# Table of formation energy, minimum direct gap and volume per atom for crystals that contain zinc

Listed in this table are 14 crystals that contain zinc, together with their formation energy, minimum direct gap and volume per atom. All values were calculated with LDA using CP2K.

| crystal | formation energy (eV/atom) | minimum direct gap (eV) | volume per atom (Å³) |
|---|---|---|---|
| ZnPbTe2 (P-6m2) | −0.1487 | 0.191 | 36.6 |
| Zn6Te5Se (P3m1) | −0.4530 | 0.696 | 26.4 |
| ZnCd3Te4 (P-43m) | −0.3781 | 0.814 | 31.9 |
| Zn5TeSeS3 (Imm2) | −0.7525 | 1.111 | 20.9 |
| ZnPbTeSe (R3m) | −0.2963 | 1.174 | 31.8 |
| Mg2Zn2CdSe5 (I-4m2) | −0.8331 | 1.270 | 24.5 |
| Zn5Se2S3 (Cm) | −0.8272 | 1.457 | 19.9 |
| ZnMoO4 (I4_1/a) | −1.9395 | 1.505 | 10.5 |
| MgZnO2 (Pmn2_1) | −2.1745 | 1.629 | 11.6 |
| InGaZnO4 (Imma) | −1.8646 | 1.653 | 11.3 |
| ZnSn3O4 (Amm2) | −1.3250 | 1.993 | 16.7 |
| MgZn3S4 (P3m1) | −1.0493 | 2.138 | 19.6 |
| MgZn3C4N8 (R-3m) | −0.3644 | 2.570 | 10.3 |
| Mg5ZnS6 (R3) | −1.3455 | 2.856 | 21.8 |

The largest volume per atom in the table belongs to ZnPbTe2 (36.6 Å³). The smallest is that of MgZn3C4N8 (10.3 Å³). Crystals with a larger minimum direct gap tend, on the whole, to have a smaller volume per atom. Compare Mg5ZnS6 and ZnMoO4: the minimum direct gap is larger for Mg5ZnS6 (2.856 eV against 1.505 eV), whereas the volume per atom of Mg5ZnS6 is larger (21.8 Å³ against 10.5 Å³). This does not follow the tendency. Averaged over the 5 crystals that contain tellurium, the volume per atom amounts to 29.5 Å³. For the others, the average is 16.2 Å³. It is common for LDA to underestimate volumes slightly, which leads to densities a little above the measured values. The present calculations say nothing about whether each of these crystals can be made, and a number of them remain hypothetical.